Crystals that contain tantalum and their computed maximum zone-centre phonon frequency without LO shift and mean nearest-neighbour distance

Below are maximum zone-centre phonon frequency without LO shift and mean nearest-neighbour distance of 9 crystals that contain tantalum. They come from MACE-MPA-0 calculations run in MACE 0.3.16.

| crystal | structure | max. phonon at Γ, no LO shift (cm⁻¹) | mean nearest-neighbour distance (Å) |
|---|---|---|---|
| TiTaGe | I4/mmm | 247 | 2.6631 |
| HfTaSi2 | R-3m | 342 | 2.5876 |
| HfTa3Si3Ge | Pm | 427 | 2.5376 |
| TaWSe4 | Cmmm | 250 | 2.5263 |
| ZrTaNb5N7 | Cm | 554 | 2.1763 |
| Ta3CrMo2N6 | P3m1 | 534 | 2.1716 |
| TiTaN2 | Imm2 | 572 | 2.1702 |
| TaIrO4 | P2_1/c | 678 | 2.0360 |
| ScTaO4 | C2/m | 827 | 1.9535 |

The largest mean nearest-neighbour distance belongs to TiTaGe. The smallest belongs to ScTaO4. Where the mean nearest-neighbour distance is larger, the maximum zone-centre phonon frequency without LO shift is usually lower. The tendency does not hold for HfTaSi2 and TaWSe4. HfTaSi2 has a larger mean nearest-neighbour distance (2.5876 Å vs. 2.5263 Å). Its maximum zone-centre phonon frequency without LO shift is nonetheless higher (342 cm⁻¹ vs. 250 cm⁻¹).